Here we compare 16 crystals of four elements by their volume per atom, density and formation energy. All values come from calculations with PBE in SIESTA.

\begin{tabular}{lrrr}
\hline
crystal & volume per atom (Å³) & density (g/cm³) & formation energy (eV/atom) \\
\hline
TaCoNiIr (Pmmm) & 13.2 & 15.39 & -0.42 \\
ZrTa2Co8Ir (Cm) & 12.7 & 12.18 & -0.24 \\
Ba2Au3Sb3O8 (R32) & 16.8 & 8.39 & -1.05 \\
Al2Cd4AgIr (R3m) & 20.5 & 8.13 & -0.02 \\
ZrTaCo4Si4 (C2/m) & 13.2 & 7.78 & -0.63 \\
CoIr2RuSi8 (P2/m) & 15.0 & 7.11 & -0.37 \\
Nb4BPS2 (P-3m1) & 15.1 & 6.55 & -0.89 \\
Hf4TeSe2S5 (Cm) & 25.2 & 6.37 & -1.47 \\
Rb2Cd8As5P (Pm) & 27.8 & 5.51 & -0.25 \\
Cd4Te2SeS (P3m1) & 32.1 & 5.28 & -0.49 \\
Cd6TeSeS4 (P3m1) & 27.8 & 5.03 & -0.62 \\
AlGa4SbAs4 (R3m) & 25.3 & 4.78 & -0.33 \\
Si5Ge4PbC2 (Cm) & 19.4 & 4.71 & 0.34 \\
Ba3Zr2Te3S4 (I4mm) & 32.5 & 4.71 & -1.65 \\
Li2SnPbI6 (P4/m) & 44.8 & 4.08 & -0.85 \\
Mg4ZnTe3S2 (R3m) & 29.2 & 3.46 & -0.95 \\
\hline
\end{tabular}

Of all entries, Li2SnPbI6 has the largest volume per atom, at 44.8 Å³, and ZrTa2Co8Ir the smallest volume per atom, at 12.7 Å³. As a rule, the density is lower where the volume per atom is larger.

Compare Rb2Cd8As5P with Si5Ge4PbC2: the volume per atom is 27.8 Å³ for Rb2Cd8As5P and 19.4 Å³ for Si5Ge4PbC2, while the density is 5.51 g/cm³ and 4.71 g/cm³. So the crystal with the larger volume per atom here has the higher density. Rb2Cd8As5P takes up more volume per atom than Si5Ge4PbC2, yet it is the denser of the two. The reason lies in the mean atomic mass, which is 92.24 u for Rb2Cd8As5P and 55.18 u for Si5Ge4PbC2. Another exception comes from Al2Cd4AgIr and Nb4BPS2. The volume per atom of Al2Cd4AgIr is larger (20.5 Å³ versus 15.1 Å³), yet Al2Cd4AgIr has a higher density than Nb4BPS2, with 8.13 g/cm³ compared with 6.55 g/cm³. The atoms of Al2Cd4AgIr are heavier on average than those of Nb4BPS2, 100.46 u against 59.69 u. This outweighs the larger volume per atom of Al2Cd4AgIr and makes it the denser crystal. Splitting the table, we find a mean volume per atom of 13.5 Å³ for the 4 crystals that contain cobalt and of 26.4 Å³ for all others.